**The volume per atom and density of crystals that contain bismuth**

Using CP2K 2026.2 at the PBE+D3(BJ) level, we calculated the volume per atom and density of 8 crystals that contain bismuth. The table summarizes the results. Unlike the other columns, the mean atomic mass comes directly from the formula, not from the calculations.

| crystal | structure | volume per atom (Å³) | mean atomic mass (u) | density (g/cm³) |
|---|---|---|---|---|
| LaBiS2O | P4/nmm | 22.730 | 86 | 6.3 |
| InBi2SbS6 | Cm | 23.749 | 85 | 5.9 |
| LiBiCl4 | C2/m | 25.453 | 60 | 3.9 |
| Bi2Sb2Te3S3 | C2/m | 28.972 | 114 | 6.5 |
| Bi5SbSe6 | P3m1 | 29.034 | 137 | 7.8 |
| In4Bi3Sb | I4mm | 29.378 | 151 | 8.5 |
| BiSbTe2Se | R3m | 30.869 | 133 | 7.2 |
| AlGa2Bi3 | P6_3mc | 32.567 | 132 | 6.7 |

A higher mean atomic mass mostly goes with a larger volume per atom. LaBiS2O departs from this trend: its mean atomic mass of 86 u exceeds the 60 u of LiBiCl4, yet its volume per atom of 22.730 Å³ is smaller than the 25.453 Å³ of LiBiCl4.

Crystals that contain sulfur, 3 in number, average 25.150 Å³ in volume per atom, while the rest average 29.460 Å³. The volume per atom spans from 22.730 Å³ for LaBiS2O to 32.567 Å³ for AlGa2Bi3.